These are calculated values, not measured ones: substitution energy and maximum gap near the Fermi level for 19 bismuth-doped crystals, computed with PBEsol using the unnamed code.

```
crystal,crystal structure,defect,substitution energy (eV),max. gap near the Fermi level (eV)
Ag2O3,Fdd2,"Bi-doped, cell of 30 atoms",-2.5,0.201
MnHg2S3,I-4m2,"Bi-doped, cell of 24 atoms",0.8,0.243
ZnCdHg2Te4,I-4,"Bi-doped, cell of 32 atoms",1.7,0.296
InP,zinc blende,"Bi-doped, cell of 32 atoms",1.7,0.392
Mg2SnSe3,Immm,"Bi-doped, cell of 30 atoms",1.2,0.687
Ga2Se3,I4_1md,"Bi-doped, cell of 40 atoms",2.0,0.950
MoTe2,–,"Bi-doped, sheet, cell of 36 atoms",1.5,1.023
SiB3,Imma,"Bi-doped, cell of 64 atoms",2.7,1.231
CdSbS2Br,C2/m,"Bi-doped, cell of 30 atoms",1.4,1.387
GeS2,Fdd2,"Bi-doped, cell of 36 atoms",1.4,1.479
Mg2InAgS4,I-42m,"Bi-doped, cell of 40 atoms",4.0,1.539
GeO2,P3_121,"Bi-doped, cell of 27 atoms",3.3,1.878
Sr2SnO4,Cmce,"Bi-doped, cell of 28 atoms",3.0,1.905
SrSc2O4,Cmcm,"Bi-doped, cell of 42 atoms",6.6,2.069
ZrGeO4,P4/nbm,"Bi-doped, cell of 24 atoms",3.6,2.151
ScTaO4,P2/c,"Bi-doped, cell of 24 atoms",7.6,2.192
ZrO2,P2_1/c,"Bi-doped, cell of 48 atoms",8.2,2.474
In2Si2O7,C2/m,"Bi-doped, cell of 33 atoms",0.9,2.925
SiO2,P3_221,"Bi-doped, cell of 27 atoms",7.3,4.256
```

The maximum gap near the Fermi level ranges from 0.201 eV for Bi-doped Ag2O3 up to 4.256 eV for Bi-doped SiO2. There is a tendency for the substitution energy to be higher where the maximum gap near the Fermi level is larger. Bi-doped In2Si2O7 has a larger maximum gap near the Fermi level than Bi-doped SiB3 (2.925 eV vs. 1.231 eV), yet the substitution energy of Bi-doped In2Si2O7 is lower: 0.9 eV vs. 2.7 eV. The 3 crystals that contain silicon have a mean maximum gap near the Fermi level of 2.804 eV, against 1.304 eV for the rest. All defects here are neutral. Their energies refer to atoms exchanged with the pure elements.